# Crystals of the CsCl type and their density, maximum zone-centre phonon frequency without LO shift and volume per atom

Calculated values of density, maximum zone-centre phonon frequency without LO shift and volume per atom are reported here for 9 crystals of the CsCl type. They were obtained with UPET 0.3.1 at the PET-OMAD-S level.

```
crystal  density (g/cm³)  max. phonon at Γ, no LO shift (cm⁻¹)  volume per atom (Å³)
LaBe                 5.6                                292.39                22.043
LaZn                 6.8                                120.25                24.861
RbAu                 7.2                                 73.37                32.793
LaCd                 7.2                                 99.47                29.040
VRu                  9.6                                162.25                13.092
LaHg                10.0                                 79.89                28.245
CdAg                10.1                                137.69                18.102
TiW                 12.4                                262.06                15.498
HfW                 16.8                                164.94                17.904
```

The volume per atom ranges from 13.092 Å³ for VRu to 32.793 Å³ for RbAu. Crystals with a higher maximum zone-centre phonon frequency without LO shift generally have a smaller volume per atom, although the trend is not without exceptions. The trend does not hold for LaBe and VRu. The maximum zone-centre phonon frequency without LO shift is higher for LaBe (292.39 cm⁻¹) than for VRu (162.25 cm⁻¹), but the volume per atom of LaBe, 22.043 Å³, is larger than the 13.092 Å³ of VRu.